Table of bulk modulus, elastic constant C33, band gap and density for crystals of space group R3m

All 9 crystals of space group R3m in the table were run through CP2K 2026.2 with PBE to obtain their bulk modulus, elastic constant C33, band gap and density. Usually PBE gives band gaps below the measured ones.

```
crystal,bulk modulus (GPa),C33 (GPa),band gap (eV),density (g/cm³)
LiCuHBr,28,51,2.1,3.64
YAlN2,126,294,1.8,4.12
CdZnS2,59,111,1.2,4.33
AlInCdO4,144,262,0.9,5.90
CrAgS2,78,160,0.8,5.02
Zn2TeS,53,104,0.2,4.83
GaAlSb2,46,95,0.2,4.66
GaInSbAs,46,95,0.0,5.23
ZnCdO2,102,189,0.0,5.94
```

Crystals with a higher elastic constant C33 tend to have a higher bulk modulus as well, though not in every case. Not every pair follows the tendency. The elastic constant C33 of YAlN2 is higher than that of AlInCdO4 (294 GPa versus 262 GPa), while its bulk modulus of 126 GPa is lower than the 144 GPa of AlInCdO4. Mean elastic constant C33: 217 GPa for the 3 crystals that contain aluminium, 118 GPa for all others.